# Crystals that contain hafnium: volume per atom, effective electron mass, minimum direct gap and density

The volume per atom, effective electron mass, minimum direct gap and density shown below were computed for 10 crystals that contain hafnium using r2SCAN+rVV10 in VASP. Calculations of this kind do not show whether all of these crystals can be made, and some of them exist only on paper.

| crystal | volume per atom (Å³) | electron mass (mₑ) | minimum direct gap (eV) | density (g/cm³) |
|---|---|---|---|---|
| HfPt2SnS8 (P2/m) | 20.85 | 0.5 | 1.378 | 6.26 |
| HfSeS (P3m1) | 23.73 | 0.6 | 1.938 | 6.75 |
| Zr3HfO8 (P-4m2) | 11.12 | 0.9 | 4.681 | 7.22 |
| HfGeO3 (cubic perovskite) | 13.35 | 0.3 | 2.137 | 7.44 |
| Hf2GeSnO8 (Immm) | 11.51 | 0.4 | 2.708 | 8.13 |
| LaHfNO2 (Pmma) | 13.91 | 0.5 | 1.668 | 8.68 |
| Hf3TiO8 (P-4m2) | 10.57 | 1.4 | 2.717 | 9.31 |
| HfO2 (P2_1/c) | 11.29 | 1.3 | 4.669 | 10.32 |
| HfO2 (P4_2/nmc) | 10.84 | 0.9 | 5.332 | 10.75 |
| HfO2 (fluorite) | 10.57 | 0.8 | 4.337 | 11.02 |

A larger minimum direct gap generally goes along with a smaller volume per atom in this set. Among the departures from this tendency is Zr3HfO8. Its minimum direct gap of 4.681 eV exceeds the 2.717 eV of Hf3TiO8, whereas its volume per atom (11.12 Å³) is larger than the 10.57 Å³ found for Hf3TiO8.